Interlayer binding energy, layer spacing and mean nearest-neighbour distance in a set of sheets that contain selenium

All 12 sheets that contain selenium in the table were run with PET-OMat-S+D3(BJ) in UPET, and the columns give interlayer binding energy, layer spacing and mean nearest-neighbour distance.

| crystal | form | binding energy of the two layers (J/m²) | layer spacing (Å) | mean nearest-neighbour distance (Å) |
|---|---|---|---|---|
| Sb2Te2Se | parallel, Se over a deeper Te | 0.385 | 9.78 | 2.9510 |
| Bi2Se3 | parallel, Se over Bi | 0.333 | 9.69 | 2.9013 |
| Bi2Se2S | parallel, Se over S | 0.330 | 9.46 | 2.8746 |
| BiSbSe3 | parallel, Se over a deeper Se | 0.363 | 9.50 | 2.8600 |
| InSbTeSe2 | parallel, Te over In | 0.381 | 9.66 | 2.8451 |
| HfSeS | parallel, Se over Hf | 0.353 | 6.10 | 2.5831 |
| TiSe2 | turned 180°, Se over Se | 0.294 | 6.70 | 2.5650 |
| Sc2CdSe4 | turned 180°, Se over Sc | 0.315 | 12.96 | 2.5542 |
| MoSe2 | turned 180°, Se over a hollow | 0.517 | 6.35 | 2.5269 |
| GaSe | turned 180°, Se over a hollow | 0.283 | 7.89 | 2.4646 |
| WSeS | turned 180°, Se over S | 0.401 | 6.78 | 2.4537 |
| PtSeS | parallel, Se over S | 0.304 | 5.98 | 2.4420 |

For these crystals, knowing the mean nearest-neighbour distance tells you little about the interlayer binding energy.